Point defects in crystals that contain oxygen: maximum gap near the Fermi level and distance to the site's neighbours

The table lists maximum gap near the Fermi level and distance to the site's neighbours for 12 point defects in crystals that contain oxygen, calculated with PBE in VASP 6.6.1.

```
crystal    crystal structure                                             defect  max. gap near the Fermi level (eV)  mean distance to neighbours (Å)
Rb2Sn2O3                R-3m                         Ca-doped, cell of 28 atoms                               1.291                           2.7361
KNbO3                    R3m                                           4.76% Cl                               1.613                           2.5503
TaNO                  P2_1/c                                            12.5% S                               1.701                           2.3634
AlAgO2                  R-3m                         Pb-doped, cell of 28 atoms                               1.479                           2.3369
BaZrO3                  Cmmm  16.7% In, +0.8% biaxial strain in the (110) plane                               3.545                           2.1866
SnSiO4              I4_1/amd                                           16.7% Ta                               1.995                           2.1356
AlInO3                   R32                                            16.7% N                               1.156                           2.0847
ZnSnO3                   R-3                                             25% Cu                               0.483                           2.0676
ZnIn2GeO6                R-3                         Ga-doped, cell of 40 atoms                               1.209                           2.0148
BaSrTi2O6               I4mm                         Sb-doped, cell of 30 atoms                               2.065                           1.9993
WO3                     Cmcm                          V-doped, cell of 32 atoms                               1.405                           1.9263
MgZnO2                    Cm                                             25% Al                               1.891                           1.8220
```

The table shows no clear relation between maximum gap near the Fermi level and distance to the site's neighbours. No crystal in the table exceeds Ca-doped Rb2Sn2O3 in distance to the site's neighbours (2.7361 Å), and none falls below MgZnO2 with 25% Al (1.8220 Å). The 3 crystals that contain zinc have a mean distance to the site's neighbours of 1.9681 Å, the others one of 2.2577 Å.